Calculated minimum direct gap and volume per atom of 17 crystals that contain phosphorus (LAK, VASP). Unlike the other columns, the mean atomic mass is taken from the formula.

```
crystal            minimum direct gap (eV)  mean atomic mass (u)  volume per atom (Å³)
Mg2P2O7 (C2/m)                         6.7                    20                 10.64
MgBe2P2 (P-3m1)                        3.4                    21                 14.25
BP (zinc blende)                       3.8                    21                 11.81
GaB2PN2 (P3m1)                         1.7                    25                 10.01
Al3Ga2InP6 (P31m)                      2.4                    43                 21.74
B2SbP (R3m)                            1.8                    44                 15.23
Al3As2P (I-4m2)                        2.5                    44                 22.57
Al3Ga2As2P3 (R3m)                      2.0                    46                 21.95
AlInP2 (P-4m2)                         2.6                    51                 23.50
GaIn2BP4 (Pm)                          0.8                    54                 21.09
Ga3InP4 (P-4m2)                        2.0                    56                 22.32
Ga2AsP (R3m)                           1.6                    61                 22.44
Ga3As2P (I-4m2)                        1.5                    65                 22.90
Y2CuPSe2 (I-4m2)                       1.5                    72                 29.29
CaPbPBr (Pmm2)                         1.1                    90                 39.26
SrPbPBr (Pmm2)                         1.3                   101                 42.67
BaPbPBr (Pmm2)                         1.2                   114                 45.85
```

Where the mean atomic mass is higher, the minimum direct gap is mostly smaller. Compared with GaB2PN2, AlInP2 has the higher mean atomic mass (51 u against 25 u), yet its minimum direct gap of 2.6 eV is larger than the 1.7 eV of GaB2PN2. Y2CuPSe2 and GaIn2BP4 also depart from the tendency: the mean atomic mass of Y2CuPSe2 is higher (72 u against 54 u), but its minimum direct gap is larger (1.5 eV against 0.8 eV). The minimum direct gap ranges from 0.8 eV for GaIn2BP4 to 6.7 eV for Mg2P2O7.